Calculations with r2SCAN in VASP 6.6.1 give the effective hole mass and band gap of the 7 crystals of space group R3m shown in the table. All structures had been relaxed with PBE before these calculations were made.

| crystal | hole mass (mₑ) | band gap (eV) |
|---|---|---|
| MnGe3Se3S | 0.07 | 0.41 |
| Ge3PbSe3S | 0.18 | 0.57 |
| AlIn4P5 | 0.21 | 1.23 |
| LuTlSeS | 0.32 | 1.42 |
| MgZn3CdS5 | 0.60 | 2.08 |
| Mg4TeSe3 | 0.54 | 2.12 |
| LaTlSeS | 0.42 | 2.24 |

Reading down the band gap column, the largest value is that of LaTlSeS, 2.24 eV, and the smallest value is that of MnGe3Se3S, 0.41 eV. Crystals with a larger band gap tend to have a larger effective hole mass as well. Compare LaTlSeS and MgZn3CdS5: the band gap is 2.24 eV for LaTlSeS and 2.08 eV for MgZn3CdS5, so LaTlSeS has the larger band gap. Its effective hole mass, however, is smaller: 0.42 mₑ against 0.60 mₑ.